### The elastic constant C13, elastic constant C11, Young's modulus and formation energy of crystals of space group P3m1

The values in the table below are the elastic constant C13, elastic constant C11, Young's modulus and formation energy of 7 crystals of space group P3m1, calculated with PBE+D3(BJ) using SIESTA 5.4.2.

```
crystal     C13 (GPa)  C11 (GPa)  Young's modulus (GPa)  formation energy (eV/atom)
Mg2AsCl         26.63         90                     51                      -1.139
Al2SbAs         30.52        109                     84                      -0.222
MgZn3Te2S2      35.14         83                     52                      -0.675
Cd2TeSe         36.15         60                     29                      -0.341
ZnCdHgSe3       40.16         72                     38                      -0.429
ZnHgS2          50.34         80                     49                      -0.576
MgSiN2          66.46        295                    214                      -1.048
```

No crystal in the table has an elastic constant C11 above that of MgSiN2, which is 295 GPa, or below that of Cd2TeSe, which is 60 GPa. The elastic constant C11 follows the Young's modulus fairly well, in the sense that crystals whose Young's modulus is higher mostly have a higher elastic constant C11 too. Not every pair fits, though. MgZn3Te2S2 has a Young's modulus of 52 GPa and Mg2AsCl one of 51 GPa, so MgZn3Te2S2 is the one with the higher Young's modulus, and still its elastic constant C11 of 83 GPa is lower than the 90 GPa of Mg2AsCl. The 3 crystals that contain magnesium have a mean elastic constant C11 of 156 GPa, while the others average 80 GPa.